The table below collects the volume per atom, density and minimum direct gap of 6 crystals of space group Pnma that contain selenium, all of them calculated with r2SCAN+rVV10 in VASP 6.6.1.

```
crystal  volume per atom (Å³)  density (g/cm³)  minimum direct gap (eV)
Se2C                    28.71              3.3                    2.376
Sc2Se3                  21.09              5.1                    0.454
Sb2Se3                  27.78              5.7                    1.090
BiSeI                   33.14              6.9                    1.848
Bi2Se3                  28.39              7.7                    1.302
HgSe                    27.26              8.5                    1.602
```

In this table the volume per atom does not follow the density in any evident manner. A crystal's density equals the average mass of its atoms divided by the volume each atom occupies. When these are given in u and Å³, the quotient times 1.6605 is the density in g/cm³.